This table holds 12 crystals of three elements. Its columns give the transverse speed of sound, Young's modulus and mean nearest-neighbour distance. All values came from SevenNet-l3i5 calculations in SevenNet.

```
crystal                    transverse speed of sound (km/s)  Young's modulus (GPa)  mean nearest-neighbour distance (Å)
Si4SnC5 (I-4)                                           5.4                  303.6                               1.9262
CoIrMo (Imma)                                           2.8                  280.9                               2.5380
B4SbP3 (Amm2)                                           4.8                  240.2                               2.0112
FeNiPt2 (P2/m)                                          2.1                  188.1                               2.6564
NiBiO3 (cubic perovskite)                               2.7                  187.9                               2.0596
HfSi5N8 (Pm)                                            3.7                  166.1                               1.7591
NbCo6Mo (P-6m2)                                         2.4                  155.5                               2.4868
CrCoTe2 (P-3m1)                                         2.0                   83.0                               2.6955
NiCu5Sn2 (Pmm2)                                         1.7                   73.7                               2.6184
Si2GeSn3 (P3m1)                                         2.1                   56.6                               2.5648
LiNbS3 (R-3)                                            2.2                   40.1                               2.4190
NaAlSi (P4/nmm)                                         2.6                   37.9                               2.7571
```

A larger mean nearest-neighbour distance generally went with a lower transverse speed of sound. This was a tendency, not a strict rule. Compare NaAlSi with Si2GeSn3. The mean nearest-neighbour distance of NaAlSi was 2.7571 Å, that of Si2GeSn3 was 2.5648 Å. The transverse speed of sound came to 2.6 km/s and 2.1 km/s. So the transverse speed of sound of NaAlSi was higher, against the tendency. The largest mean nearest-neighbour distance belonged to NaAlSi. It came to 2.7571 Å. The smallest belonged to HfSi5N8, at 1.7591 Å.